The density and lattice parameter a of crystals of space group Pm-3 from calculation

Listed below are the density and lattice parameter a of 12 crystals of space group Pm-3. All values were calculated with PBEsol in VASP.

| crystal | density (g/cm³) | a (Å) |
|---|---|---|
| PtMo6Si | 11.167 | 4.92 |
| TiPtMo6 | 11.085 | 4.97 |
| AgPtMo6 | 11.886 | 4.97 |
| Ta6AlNi | 14.705 | 5.10 |
| Nb6AlAs | 8.205 | 5.11 |
| Ta6GaPt | 16.551 | 5.14 |
| Nb6AlAu | 9.465 | 5.16 |
| Nb6IrSn | 10.393 | 5.18 |
| Nb6GaIn | 8.822 | 5.19 |
| Nb6InPb | 9.918 | 5.28 |
| Zr6ZnCo | 7.238 | 5.36 |
| Zr6AlSn | 6.813 | 5.53 |

In general, the density is lower for crystals whose lattice parameter a is larger. Compared with TiPtMo6, Ta6GaPt has the larger lattice parameter a (5.14 Å against 4.97 Å), yet its density is higher, at 16.551 g/cm³ against 11.085 g/cm³. The lattice parameter a is largest for Zr6AlSn (5.53 Å) and smallest for PtMo6Si (4.92 Å).